# Computed Poisson's ratio, density and elastic constant C11 of crystals with the cubic perovskite structure that contain oxygen

Here are 10 crystals with the cubic perovskite structure that contain oxygen. For each one we give the Poisson's ratio, density and elastic constant C11, calculated with LDA in CP2K.

| crystal | Poisson's ratio | density (g/cm³) | C11 (GPa) |
|---|---|---|---|
| RbAsO3 | 0.1455 | 6.020 | 266 |
| RbBiO3 | 0.1865 | 7.426 | 237 |
| KBiO3 | 0.1934 | 6.628 | 253 |
| CsBiO3 | 0.2119 | 7.952 | 199 |
| YAlO3 | 0.2127 | 5.677 | 428 |
| LaAlO3 | 0.2173 | 6.763 | 379 |
| TlBiO3 | 0.2720 | 10.071 | 219 |
| AlInO3 | 0.2925 | 6.533 | 314 |
| AlGaO3 | 0.3227 | 5.178 | 301 |
| YTiO3 | 0.3548 | 5.573 | 421 |

In most cases a higher density goes with a lower elastic constant C11. Compare LaAlO3 with RbAsO3. The density is 6.763 g/cm³ for LaAlO3 and 6.020 g/cm³ for RbAsO3. By the tendency, you would expect the opposite of what we find: the elastic constant C11 of LaAlO3 is higher, 379 GPa against 266 GPa. TlBiO3 has the highest density in the table, at 10.071 g/cm³. AlGaO3 has the lowest density, at 5.178 g/cm³. Measured volumes are usually a bit larger than those from LDA. So the densities here are likely slightly too high.